Calculated volume per atom and density of crystals of space group I-42m that contain sulfur

The values in the table were not taken from experiment but calculated with PET-MAD-S 1.6 in UPET: they gave the volume per atom and density of 9 crystals of space group I-42m that contain sulfur. We obtained the mean atomic mass from the formula of each crystal, not from the calculations.

\begin{tabular}{lrrr}
\hline
crystal & mean atomic mass (u) & volume per atom (Å³) & density (g/cm³) \\
\hline
Cu2HgSbS4 & 72.21 & 21.9 & 5.5 \\
GaIn3S4 & 67.80 & 24.6 & 4.6 \\
Cu2HgGeS4 & 66.07 & 19.9 & 5.5 \\
Na2SrPbS4 & 58.63 & 26.1 & 3.7 \\
AlGaAg2S4 & 55.09 & 21.3 & 4.3 \\
Cu2ZnSnS4 & 54.93 & 19.9 & 4.6 \\
K2CdSiS4 & 43.37 & 28.0 & 2.6 \\
Na2SrGeS4 & 41.81 & 24.1 & 2.9 \\
Be2AlCuS4 & 29.60 & 16.4 & 3.0 \\
\hline
\end{tabular}

On the whole, the mean atomic mass was higher where the density was higher. For Cu2ZnSnS4 compared with Na2SrPbS4, the tendency was reversed. The density was 4.6 g/cm³ against 3.7 g/cm³, while the mean atomic mass was 54.93 u against 58.63 u, so Cu2ZnSnS4 had the higher density and still the lower mean atomic mass.

Although the atoms of Na2SrPbS4 were heavier on average, Na2SrPbS4 had the lower density. This followed from the volume per atom, 26.1 Å³ for Na2SrPbS4 and 19.9 Å³ for Cu2ZnSnS4. Density is mean atomic mass over volume per atom, and the difference in volume outweighed the difference in mass. Taking only the 4 crystals that contain copper, we obtained a mean density of 4.7 g/cm³, compared with 3.6 g/cm³ for all others. The calculations said nothing about whether every one of these crystals can be synthesised. Some are known only as predictions.